**Maximum atomic spin moment and maximum gap near the Fermi level computed for point defects in crystals that contain oxygen**

The table lists maximum atomic spin moment and maximum gap near the Fermi level for 12 point defects in crystals that contain oxygen, calculated with optB88-vdW in VASP 6.6.1. Geometries come from a prior relaxation with PBEsol.

| crystal | crystal structure | defect | max. spin moment of an atom (μB) | max. gap near the Fermi level (eV) |
|---|---|---|---|---|
| Mg2SiGeO6 | R3 | Mg-on-Ge antisite, cell of 40 atoms | 0.2 | 4.708 |
| K3Ta2NbO9 | P4/mmm | F interstitial, cell of 31 atoms | 0.5 | 1.115 |
| YNbGe2O8 | I-4 | Nb-on-Ge antisite (site 2 of 2), cell of 24 atoms | 0.4 | 2.733 |
| AlGaIn2O6 | P-6m2 | In vacancy, cell of 29 atoms | 0.3 | 2.079 |
| Zr3HfO8 | Pmm2 | Nb-doped, cell of 24 atoms | 0.8 | 3.391 |
| K2TaSbO6 | Fm-3m | N-doped, cell of 40 atoms | 0.5 | 1.878 |
| Ca3SiO5 | R3m | N-doped, cell of 27 atoms | 0.4 | 3.337 |
| LiTaO3 | R3c | Ta-on-Li antisite, cell of 40 atoms | 0.7 | 2.725 |
| GeO2 | P3_221 | 11.1% Al | 0.2 | 3.092 |
| MgZnO2 | P3m1 | Zn vacancy, cell of 35 atoms | 0.2 | 2.124 |
| LaGaO3 | Imma | La vacancy, cell of 29 atoms | 0.4 | 3.539 |
| NbPO5 | P4/nmm | O vacancy (next to 1 Nb), cell of 27 atoms | 1.1 | 2.928 |

These entries show no clear dependence of the maximum atomic spin moment on the maximum gap near the Fermi level. The mean maximum gap near the Fermi level is 1.906 eV among the 3 crystals that contain tantalum and 3.103 eV among the others. With maximum gap near the Fermi level values of 3.391 eV and 3.337 eV, Nb-doped Zr3HfO8 and N-doped Ca3SiO5 are close, yet their maximum atomic spin moment differs clearly: 0.8 μB against 0.4 μB. The maximum gap near the Fermi level ranges from 1.115 eV for the F interstitial in K3Ta2NbO9 to 4.708 eV for the Mg-on-Ge antisite in Mg2SiGeO6.